## Results for point defects in crystals that contain nitrogen: density of states near the Fermi level and outward shift of the neighbours

For 11 point defects in crystals that contain nitrogen, the density of states near the Fermi level and outward shift of the neighbours were calculated with r2SCAN using VASP 6.6.1, and the results are gathered in the following table.

```
crystal      crystal structure                                               defect  DOS within 0.4 eV of the Fermi level (states/eV per atom)  mean outward shift of neighbours (Å)
TiW2CN2                  P-6m2                    C-on-N antisite, cell of 24 atoms                                                      0.286                                 -0.01
Nb3MoN4                  P-6m2  N vacancy (next to 3 Mo and 3 Nb), cell of 31 atoms                                                      0.332                                 -0.03
Hf2TiCN2                 P-3m1                    N-on-C antisite, cell of 24 atoms                                                      0.326                                  0.01
HfNbCN                     R3m                          C vacancy, cell of 27 atoms                                                      0.353                                  0.09
Ti2NbMoN4                P-3m1  N vacancy (next to 3 Nb and 3 Ti), cell of 31 atoms                                                      0.565                                  0.07
Al3In3As2N4               P3m1            N vacancy (site 3 of 4), cell of 35 atoms                                                      0.117                                 -0.05
TaNbIn2N4                P-6m2                         In vacancy, cell of 31 atoms                                                      0.278                                  0.13
Ti8N5                    P-4m2           Ti vacancy (site 3 of 4), cell of 25 atoms                                                      0.560                                  0.05
AlInSbN                    R3m                  In-on-Al antisite, cell of 28 atoms                                                      0.207                                  0.15
Zr2Hf2CN3                 R-3m           N vacancy (next to 6 Zr), cell of 31 atoms                                                      0.268                                  0.05
WMoN                     I-4m2   N vacancy (next to 2 Mo and 4 W), cell of 29 atoms                                                      0.544                                 -0.10
```

Within this set, the In-on-Al antisite in AlInSbN has the largest outward shift of the neighbours, at 0.15 Å, whereas the N vacancy in WMoN has the smallest outward shift of the neighbours, at -0.10 Å. For the crystals considered here, knowing the outward shift of the neighbours says little about the density of states near the Fermi level, as no consistent relation between them can be seen. Taken as a group, the 3 crystals that contain molybdenum show a mean outward shift of the neighbours of -0.02 Å, compared with 0.05 Å for the others.